### Calculated substitution energy and maximum gap near the Fermi level for point defects in crystals that contain nitrogen

Recorded below are the substitution energy and maximum gap near the Fermi level of 11 point defects in crystals that contain nitrogen. Every value was calculated with r2SCAN using GPAW 26.7.0.

| crystal | crystal structure | defect | substitution energy (eV) | max. gap near the Fermi level (eV) |
|---|---|---|---|---|
| CuCSN | P6_3mc | Cd-doped, cell of 32 atoms | 1.79 | 1.344 |
| Si2N2O | Cmc2_1 | Rh-doped, cell of 30 atoms | 7.77 | 2.686 |
| Sn3N4 | P31c | S-doped, cell of 28 atoms | −0.03 | 0.423 |
| NaSnN | P6_3mc | In-doped, cell of 24 atoms | 0.69 | 0.666 |
| AlN | wurtzite | Ge-doped, cell of 36 atoms | 5.36 | 3.380 |
| GeN2 | Pa-3 | B-doped, cell of 24 atoms | 1.91 | 1.730 |
| InN | wurtzite | Mg-doped, cell of 36 atoms | −0.01 | 0.237 |
| Mg2AlIN2 | I-4m2 | Co-doped, cell of 30 atoms | 2.59 | 1.498 |
| Hf3Si3N8 | C2 | In-doped, cell of 28 atoms | 1.93 | 2.394 |
| BN | – | Si-doped, sheet, cell of 32 atoms | 3.12 | 2.353 |
| Si5GeN8 | Pm | O-doped, cell of 28 atoms | 1.32 | 3.973 |

The maximum gap near the Fermi level ranges from 0.237 eV for Mg-doped InN to 3.973 eV for O-doped Si5GeN8. The maximum gap near the Fermi level and the substitution energy broadly go together: crystals whose maximum gap near the Fermi level is larger mostly have a higher substitution energy. An exception is O-doped Si5GeN8: its maximum gap near the Fermi level is larger than that of Co-doped Mg2AlIN2 (3.973 eV against 1.498 eV), yet its substitution energy is lower (1.32 eV against 2.59 eV). Averaged over the 3 crystals that contain silicon, the maximum gap near the Fermi level is 3.018 eV, against 1.454 eV for the others.

All defects are taken as neutral, with energies given for exchange of atoms with the pure elements.